Values of elastic constant C33, elastic constant C44 and elastic constant C12 for 8 crystals that contain scandium are given below. They were computed with SIESTA using AM05.

```
crystal	structure	C33 (GPa)	C44 (GPa)	C12 (GPa)
ScGaN2	R-3m	420.64	89.9	127.01
Sc2GaInO6	R-3	195.43	51.8	124.32
ScAlN2	R-3m	503.72	151.8	116.73
Ba2ScTaO6	P4/mmm	273.86	94.9	87.94
KMgScN2	P-4m2	72.75	4.0	60.44
Sc2SeO2	I4/mmm	179.17	5.7	59.10
ScAlN2	P4/mmm	401.73	205.2	57.84
Rb2ScInSe4	I-42m	68.89	8.8	7.30
```

Among the crystals listed, elastic constant C33 is highest for ScAlN2 (R-3m) and lowest for Rb2ScInSe4, with 503.72 GPa and 68.89 GPa respectively. Crystals with a higher elastic constant C33 tend to have a higher elastic constant C44. ScGaN2 and Ba2ScTaO6 do not follow this tendency. The elastic constant C33 of ScGaN2 is higher (420.64 GPa vs. 273.86 GPa), yet its elastic constant C44 is lower than that of Ba2ScTaO6 (89.9 GPa vs. 94.9 GPa). Mean elastic constant C33: 349.71 GPa for the 4 crystals that contain nitrogen, 179.34 GPa for the rest.